### Substitution energy and distance to the site's neighbours across a set of point defects in crystals that contain zirconium

The table below lists the substitution energy and distance to the site's neighbours of 12 point defects in crystals that contain zirconium. All values were calculated with MACE-MPA-0 in MACE 0.3.16.

```
crystal,crystal structure,defect,substitution energy (eV),mean distance to neighbours (Å)
Zr2HfTiN2,Amm2,"S-doped, cell of 24 atoms",1.244,2.420
ZrHf2CN2,P3m1,"Bi-doped, cell of 24 atoms",6.727,2.482
ZrHfSi2O8,I-4m2,"Ge-doped, cell of 36 atoms",3.756,1.744
ZrTiCoSi2,I-4m2,"Hf-doped, cell of 25 atoms",0.323,3.077
ZrHfTaSe6,–,"Bi-doped, sheet, cell of 27 atoms",2.010,2.952
Zr2HfCN2,P-3m1,"Si-doped, cell of 24 atoms",3.369,2.468
Zr2HfTiO8,I-42m,"S-doped, cell of 24 atoms",3.965,2.469
Zr4C3N,R-3m,"B-doped, cell of 32 atoms",2.942,2.378
MgZrN2,R-3m,"In-doped, cell of 28 atoms",2.545,2.322
Zr4Ti4N5,P-4m2,"V-doped, cell of 26 atoms",1.032,2.173
ZrSeF2,P4/mmm,"Nb-doped, cell of 32 atoms",3.128,2.103
Zr2HfNbN4,P-6m2,"O-doped, cell of 32 atoms",-1.038,2.309
```

Comparing the substitution energy with the distance to the site's neighbours does not show a clear pattern in this table. The distance to the site's neighbours ranges from 1.744 Å for Ge-doped ZrHfSi2O8 up to 3.077 Å for Hf-doped ZrTiCoSi2. All defects considered here are neutral. Their energies refer to atoms exchanged with the pure elements.